### Values of minimum direct gap and effective electron mass in a set of crystals that contain oxygen

Below are PBEsol values of minimum direct gap and effective electron mass for 14 crystals that contain oxygen, all calculated with CP2K. Lattice parameters and atomic positions were fixed at the values from an LDA relaxation.

| crystal | structure | minimum direct gap (eV) | electron mass (mₑ) |
|---|---|---|---|
| ZrWO5 | I4mm | 1.3 | 0.418 |
| Sc2AlGaO6 | P-6m2 | 3.5 | 0.584 |
| ZrSiGe2O6 | P4/mmm | 1.2 | 0.211 |
| SiGeO4 | P2_1 | 4.2 | 0.537 |
| Ta3NbO10 | Pm | 2.7 | 0.541 |
| ScZnInO4 | R3m | 1.8 | 0.259 |
| HfTiMn2O6 | R3 | 0.9 | 1.530 |
| Ba2TiSnO6 | P4/mmm | 3.0 | 0.383 |
| Sr3ZrHfTiO9 | Amm2 | 2.9 | 0.626 |
| VInPb2O6 | Amm2 | 2.3 | 1.220 |
| ZrTiGe2O6 | P4/mmm | 1.5 | 0.249 |
| BaSr2Zn3O6 | C2 | 2.3 | 0.355 |
| Ba2HfTiO6 | P4/mmm | 2.4 | 0.575 |
| AlGaO3 | C2/m | 3.3 | 0.323 |

Compared across the table, minimum direct gap and effective electron mass follow no evident pattern.